Longitudinal speed of sound, shear modulus and bulk modulus of crystals of space group Cm

The table below lists the longitudinal speed of sound, shear modulus and bulk modulus of 13 crystals of space group Cm, calculated with PET-OMat-S in UPET.

| crystal | longitudinal speed of sound (km/s) | shear modulus (GPa) | bulk modulus (GPa) |
|---|---|---|---|
| Ta3Nb3C2N4 | 6.9 | 160 | 284.45 |
| NbW2Si5Ge | 6.6 | 143 | 190.62 |
| NaLiSi4N6 | 10.4 | 119 | 167.05 |
| W2P3N | 5.7 | 86 | 172.30 |
| Al2Co4SiGe3 | 6.0 | 70 | 147.50 |
| CoNiPt6Si8 | 5.0 | 69 | 175.44 |
| AlB5P2N4 | 8.8 | 65 | 111.68 |
| TaAl2Co3 | 5.3 | 62 | 166.36 |
| Si8Ge3Sn | 6.3 | 49 | 73.62 |
| Si10GePb | 6.3 | 48 | 75.40 |
| Zn3Ga3SbAs2S3 | 4.7 | 34 | 57.49 |
| MgCd3HgSe5 | 3.5 | 15 | 43.97 |
| Pb4Se3S5 | 2.7 | 13 | 26.55 |

Sorting the table by shear modulus shows the longitudinal speed of sound mostly increasing along with it. The rule does not hold for every pair. Although CoNiPt6Si8 has the higher shear modulus (69 GPa, compared with 48 GPa for Si10GePb), its longitudinal speed of sound of 5.0 km/s is lower than the 6.3 km/s of Si10GePb. Pb4Se3S5 and NaLiSi4N6 mark the lower and upper limits of the longitudinal speed of sound, with 2.7 km/s and 10.4 km/s respectively. The 4 crystals that contain nitrogen have a mean longitudinal speed of sound of 8.0 km/s, compared with 5.2 km/s for the rest.

These results say nothing about whether each crystal can be made, and some of them exist only on paper.